### Crystals that contain cobalt compared by net spin moment per atom, Fermi velocity, degree of spin polarisation near the Fermi level and volume per atom

This table holds net spin moment per atom, Fermi velocity, degree of spin polarisation near the Fermi level and volume per atom for 10 crystals that contain cobalt. The values come from RPBE calculations run in SIESTA 5.4.2.

```
crystal	net moment per atom (μB)	mean Fermi velocity (×10⁵ m/s)	degree of spin polarisation (%)	volume per atom (Å³)
Ta2Co (antifluorite)	0.3	3.3	22.25	17.7
Co3Ru (Cmmm)	1.4	2.6	41.48	12.1
Co2Si (antifluorite)	0.3	2.8	54.38	12.6
Fe2CoPd (P4/mmm)	2.0	3.7	56.30	13.1
Co3Ir (Cmmm)	1.4	2.9	56.66	12.3
Co3Cu (Cmmm)	1.3	2.6	73.09	11.5
Co3Pd (Cmmm)	1.4	2.7	77.51	12.5
CoPt (CsCl type)	1.2	2.4	88.28	14.2
CoNiO2 (R-3m)	0.2	1.2	99.93	9.6
MnCoO2 (R-3m)	0.5	0.8	100.00	10.5
```

The volume per atom and the Fermi velocity tend to rise together: a larger volume per atom usually comes with a higher Fermi velocity. An exception appears with CoPt (volume per atom 14.2 Å³, Fermi velocity 2.4 ×10⁵ m/s) and Co3Ir (volume per atom 12.3 Å³, Fermi velocity 2.9 ×10⁵ m/s): the crystal with the larger volume per atom, CoPt, has the lower Fermi velocity. Of all entries, Ta2Co has the largest volume per atom (17.7 Å³) and CoNiO2 the smallest volume per atom (9.6 Å³).